The formation energy, density and mean nearest-neighbour distance in this table were calculated for 13 crystals of four elements with PBEsol. The calculations were run in VASP. The mean atomic mass is not a result of the calculations but follows directly from the formula.

```
crystal      structure  formation energy (eV/atom)  density (g/cm³)  mean nearest-neighbour distance (Å)  mean atomic mass (u)
NaLiCr2F8         Immm                      -2.698             3.37                               1.9313                    24
Al2GaB3N6         P31m                      -0.914             4.00                               1.6445                    20
KCrCuN2          P-4m2                      -0.097             4.08                               2.1256                    37
SrCaTi2O6          R3m                      -3.251             4.54                               2.0144                    32
Al2InBN4          P3m1                      -0.721             4.64                               1.7982                    29
AlGa2SbAs2       I-4m2                      -0.263             4.92                               2.5013                    73
Ga7As2P3N2        Imm2                      -0.241             5.02                               2.2303                    54
YInSeO             R3m                      -1.877             5.49                               2.5201                    75
Ga3In4BSb8        P3m1                       0.061             5.73                               2.5837                   103
TiPtSn2Se8        C2/m                      -0.505             6.30                               2.5471                    93
La2MgSnO6       P4/mmm                      -2.769             6.79                               2.1191                    52
Zr4Ta2NiGe2       Amm2                      -0.443             9.54                               2.6757                   103
HfNbRu2Mo4      P4/mmm                       0.072            11.45                               2.7162                   107
```

Of all entries, NaLiCr2F8 has the lowest density at 3.37 g/cm³, and HfNbRu2Mo4 the highest at 11.45 g/cm³. Taken as a whole, the table shows a tendency for the mean atomic mass to be higher in crystals whose density is higher. La2MgSnO6 goes against this trend. Its density is higher than that of YInSeO, 6.79 g/cm³ against 5.49 g/cm³. Yet its mean atomic mass is lower, 52 u against 75 u. Each atom of YInSeO takes up more room than one of La2MgSnO6 (22.6 Å³ against 12.6 Å³). Because density is mean atomic mass over volume per atom, this explains why YInSeO is less dense despite its heavier atoms. Among the 4 crystals that contain nitrogen, the density averages 4.43 g/cm³, while the others average 6.46 g/cm³.